Films that contain iron: net spin moment per atom and work function

This brief covers 12 films that contain iron. The net spin moment per atom and work function in the table come from my PBE calculations in SIESTA 5.4.2. I used structures that had already been relaxed with PBEsol.

| crystal | crystal structure | film | net moment per atom (μB) | work function (eV) |
|---|---|---|---|---|
| FeCo2Pt(110) | Pmmm | 4.2 Å | 1.70 | 4.847 |
| FeCo(001) | Imma | 7.9 Å | 2.23 | 4.657 |
| Fe2NiSi(110) | F-43m | 3.9 Å | 1.27 | 4.593 |
| Fe3Ge(111) | Cu3Au type | 6.2 Å | 1.69 | 4.514 |
| FeNi(110) | P4/mmm | 5.2 Å | 1.79 | 4.489 |
| ZnFeNi2(110) | Pmmm | 8.1 Å | 0.92 | 4.485 |
| FeSb(10-10) | NiAs type | 6.8 Å | 1.01 | 4.441 |
| Fe2CoPd(110) | P4/mmm | 3.8 Å | 2.00 | 4.355 |
| Fe2CoNi2(110) | I4/mmm | 7.0 Å | 1.67 | 4.337 |
| FeGe2(101) | I4/mcm | 7.5 Å | 0.47 | 4.233 |
| FeMoSi2(001) | P2_1 | 4.7 Å | 0.64 | 3.725 |
| CsFe2SiAs(100) | I4mm | 7.3 Å | 0.74 | 2.743 |

As a rule, the net spin moment per atom is larger where the work function is larger, with some exceptions. Compare Fe2NiSi(110) with Fe2CoPd(110): Fe2NiSi(110) has the larger work function (4.593 eV versus 4.355 eV), but a net spin moment per atom (1.27 μB) that is smaller than that of Fe2CoPd(110) (2.00 μB). ZnFeNi2(110) compared with Fe2CoNi2(110) is a further case. Its work function is larger (4.485 eV vs. 4.337 eV), and its net spin moment per atom is nevertheless smaller (0.92 μB vs. 1.67 μB). The net spin moment per atom is largest for FeCo(001) and smallest for FeGe2(101), at 2.23 μB and 0.47 μB respectively.